**Mean nearest-neighbour distance, effective hole mass and band gap for a set of crystals that contain cadmium**

For 7 crystals that contain cadmium, the mean nearest-neighbour distance, effective hole mass and band gap given below were obtained from r2SCAN calculations carried out in the unnamed plane-wave code.

| crystal | mean nearest-neighbour distance (Å) | hole mass (mₑ) | band gap (eV) |
|---|---|---|---|
| Mg2ZnCdS4 (P3m1) | 2.4202 | 0.6 | 2.5 |
| MgCdS2 (P3m1) | 2.4772 | 0.6 | 2.5 |
| MgCd2WO6 (I4/m) | 2.0047 | 2.6 | 2.4 |
| MgZn2CdS4 (P3m1) | 2.3756 | 0.6 | 2.2 |
| Zn2Cd2SeS3 (R3m) | 2.4344 | 0.4 | 1.6 |
| TiCd2SiO6 (Fm-3m) | 1.9556 | 1.4 | 1.1 |
| Cd6TeSe5 (P3m1) | 2.6713 | 0.3 | 0.5 |

Effective hole mass and mean nearest-neighbour distance are negatively correlated in this set: crystals whose effective hole mass is larger mostly have a smaller mean nearest-neighbour distance. The trend does not hold for MgCdS2 and Zn2Cd2SeS3. Although the effective hole mass of MgCdS2, 0.6 mₑ, is larger than that of Zn2Cd2SeS3, 0.4 mₑ, the mean nearest-neighbour distance of MgCdS2 (2.4772 Å) is larger than that of Zn2Cd2SeS3 (2.4344 Å). The largest mean nearest-neighbour distance in the table belongs to Cd6TeSe5 (2.6713 Å), the smallest mean nearest-neighbour distance to TiCd2SiO6 (1.9556 Å).